**Films that contain nitrogen compared by band gap, ionisation energy and electron affinity**

We calculated the band gap, ionisation energy and electron affinity of 9 films that contain nitrogen with r2SCAN, running the calculations in GPAW. The table gathers the results.

| crystal | crystal structure | film | band gap (eV) | ionisation energy (eV) | electron affinity (eV) |
|---|---|---|---|---|---|
| AlN(110) | rock salt | 15.7 Å | 1.67 | 4.7 | 3.05 |
| Au4IN(100) | I-4m2 | 7.2 Å | 0.97 | 4.6 | 3.67 |
| AlIn2P2N(11-20) | P3m1 | 7.7 Å | 1.18 | 5.5 | 4.35 |
| InAlN2(11-20) | P3m1 | 8.3 Å | 1.11 | 5.4 | 4.27 |
| AlB3P2N2(010) | Cm | 4.6 Å | 0.70 | 5.5 | 4.81 |
| Ca2BrN(11-20) | R-3m | 7.3 Å | 1.53 | 3.1 | 1.57 |
| Sc4AlN5(010) | Immm | 4.4 Å | 1.22 | 3.6 | 2.42 |
| Ge2N2O(110) | Cmc2_1 | 9.8 Å | 2.55 | 6.8 | 4.25 |
| KH2N(100) | P4_2/ncm | 9.9 Å | 2.55 | 3.8 | 1.29 |

A crystal with a larger electron affinity will, more often than not, also have a higher ionisation energy. The trend breaks for AlIn2P2N(11-20) and Ge2N2O(110): AlIn2P2N(11-20) has a larger electron affinity (4.35 eV, against 4.25 eV for Ge2N2O(110)), but the ionisation energy of AlIn2P2N(11-20) is lower, at 5.5 eV against 6.8 eV.